# Table of density and lattice parameter a for crystals of the Cu3Au type

Listed here are 10 crystals of the Cu3Au type together with their density and lattice parameter a, which were obtained from PBE calculations in VASP. Unlike the other columns, the mean atomic mass comes from the formula alone, not from the calculations.

```
crystal  density (g/cm³)   a (Å)  mean atomic mass (u)
AlW3               15.15  3.9871                144.63
Rh3Te              11.58  3.9696                109.08
TaCd3              10.82  4.3006                129.55
WTe3                9.83  4.5743                141.66
NiGe3               6.97  4.0399                 69.15
YTi3                4.76  4.3287                 58.13
SnS3                4.55  4.2808                 53.72
GaSi3               4.07  3.9746                 38.49
Si3S                3.10  3.9621                 29.08
Ca3H                1.48  5.1477                 30.31
```

At the upper end of the range of density lies AlW3 with 15.15 g/cm³, and at the lower end Ca3H with 1.48 g/cm³. Crystals with a higher mean atomic mass tend to have a higher density as well.

An exception is WTe3: its mean atomic mass (141.66 u) is higher than that of Rh3Te (109.08 u), yet its density, 9.83 g/cm³, is lower than that of Rh3Te (11.58 g/cm³). For WTe3 the mean atomic mass is higher than for Rh3Te, yet the density is lower. This follows from the volumes per atom, 23.93 Å³ for WTe3 and 15.64 Å³ for Rh3Te: the extra room taken up by each atom of WTe3 outweighs its greater mass.